Overview of net spin moment per atom and density of states near the Fermi level in crystals that contain platinum

For 14 crystals that contain platinum, the table gives the net spin moment per atom and density of states near the Fermi level calculated with WC in SIESTA 5.4.2. Before these calculations, all structures were relaxed with PBE. No calculation is involved in the mean atomic mass, which is taken from the formula.

| crystal | structure | mean atomic mass (u) | net moment per atom (μB) | DOS within 0.2 eV of the Fermi level (states/eV per atom) |
|---|---|---|---|---|
| CoNi6Pt | P4/mmm | 75.8 | 0.773 | 1.5 |
| CoNiPdPt | Cmmm | 104.8 | 0.799 | 1.2 |
| FeNi6Pt | P4/mmm | 75.4 | 0.887 | 1.3 |
| MnNi6Pt | P4/mmm | 75.3 | 0.922 | 1.4 |
| Fe2Ni5Pt3 | P4/mmm | 99.0 | 0.941 | 1.1 |
| MnFePt6 | P4/mmm | 160.2 | 1.097 | 0.8 |
| FeNi2Pt | Pmmm | 92.1 | 1.144 | 1.0 |
| FeCo2Pt3 | C2/m | 126.5 | 1.339 | 1.1 |
| Fe2NiPt | P2/m | 91.4 | 1.633 | 0.9 |
| Fe2NiPt | Pmmm | 91.4 | 1.670 | 0.6 |
| Fe5Pt2Ru | Cmmm | 96.3 | 1.729 | 1.3 |
| MnFe3Pt4 | I4/mmm | 125.3 | 1.751 | 0.9 |
| Fe5CuPt2 | Cmmm | 91.6 | 1.865 | 0.8 |
| Fe5NiPt2 | Cmmm | 91.0 | 1.925 | 0.8 |

The largest net spin moment per atom in the table belongs to Fe5NiPt2 (1.925 μB), the smallest to CoNi6Pt (0.773 μB). Where the density of states near the Fermi level is higher, the net spin moment per atom tends to be smaller. Fe5Pt2Ru and MnFePt6 go against this tendency. The density of states near the Fermi level of Fe5Pt2Ru is higher (1.3 states/eV per atom against 0.8 states/eV per atom), but its net spin moment per atom is larger (1.729 μB against 1.097 μB). Net spin moment per atom averages 1.453 μB among the 11 crystals that contain iron and 0.831 μB among the others.